All of the numbers in the following table come from calculations with PBEsol, run in the unnamed code. They give the density, phonon-limited resistivity at 300 K and electron–phonon coupling constant of 8 crystals of three elements.

| crystal | structure | density (g/cm³) | resistivity from phonons at 300 K (μΩ cm) | electron–phonon coupling λ |
|---|---|---|---|---|
| TaW2Mo | P4/mmm | 16.729 | 4.0 | 0.18 |
| TiCo6W | P-6m2 | 10.986 | 13.1 | 0.20 |
| AuPdSn4 | P4/mmm | 9.165 | 15.6 | 0.59 |
| Ni6Cu2C | Fm-3m | 8.926 | 6.9 | 0.05 |
| CoNiGe2 | Pmc2_1 | 8.455 | 49.6 | 0.32 |
| InCu2Sb | P-6m2 | 8.256 | 7.1 | 0.30 |
| Nb2GaC | R3m | 7.853 | 17.7 | 0.34 |
| TiTaSi4 | F222 | 6.720 | 11.5 | 0.20 |

As a rule of thumb for this table, a higher phonon-limited resistivity at 300 K mostly comes with a larger electron–phonon coupling constant, even if not every pair of crystals follows it. The comparison of CoNiGe2 with AuPdSn4 goes against the trend. Although CoNiGe2 has the higher phonon-limited resistivity at 300 K of the two, 49.6 μΩ cm rather than 15.6 μΩ cm, its electron–phonon coupling constant is smaller: 0.32 against 0.59.